# Table of density of states near the Fermi level, formation energy and maximum atomic spin moment for crystals that contain manganese

Calculations with PBEsol in VASP gave the density of states near the Fermi level, formation energy and maximum atomic spin moment of 19 crystals that contain manganese, which are collected in the table below.

| crystal | DOS within 0.2 eV of the Fermi level (states/eV per atom) | formation energy (eV/atom) | max. spin moment of an atom (μB) |
|---|---|---|---|
| BaSrMn2O5 (Pmmm) | 0.143 | -2.2641 | 3.233 |
| Mn2GaNi4Pb (R-3m) | 0.578 | -0.0698 | 3.410 |
| MnFeCo4Ni2 (P3m1) | 1.154 | 0.0222 | 2.242 |
| MnAlCoNi (P4mm) | 0.488 | -0.3188 | 3.131 |
| ThMnSe3 (Cmcm) | 0.216 | -1.1777 | 4.108 |
| Mn2SiGe (P2_1) | 0.704 | -0.3594 | 1.109 |
| Mn3ZnO4 (R-3m) | 0.430 | -1.2449 | 4.266 |
| Ti2VMn4W (R-3m) | 0.612 | -0.3017 | 0.169 |
| Mn2GaCo4Sn (R-3m) | 0.442 | -0.1767 | 2.892 |
| MnGa2SnO6 (P-6m2) | 0.194 | -1.4999 | 3.345 |
| MnHgSeS (R3m) | 0.434 | -0.3808 | 2.557 |
| MnSnBiN (P3m1) | 0.542 | 0.2969 | 3.638 |
| Mn2GaNiN (P4/mmm) | 0.570 | -0.3749 | 1.606 |
| V2MnFe (P4/mmm) | 0.953 | -0.2531 | 0.660 |
| MnFe2BiO6 (R3) | 0.563 | -1.2763 | 3.808 |
| Ti2MnCrO6 (R3) | 0.334 | -2.4800 | 4.152 |
| Mn2Au3Rh3 (P-4m2) | 1.012 | -0.0231 | 3.792 |
| Mn3Co3Ni2N2 (P-4m2) | 0.995 | -0.1487 | 2.517 |
| MnGaNi (P6_3/mmc) | 0.572 | -0.2609 | 2.909 |

On the whole, where the density of states near the Fermi level was higher, the formation energy was higher too. Compared with MnSnBiN, Mn2SiGe had a higher density of states near the Fermi level, 0.704 states/eV per atom against 0.542 states/eV per atom, and yet a lower formation energy, -0.3594 eV/atom against 0.2969 eV/atom, contrary to the tendency. For the 5 crystals in the table that contain oxygen, the formation energy averaged -1.7530 eV/atom. The remaining crystals averaged -0.2519 eV/atom.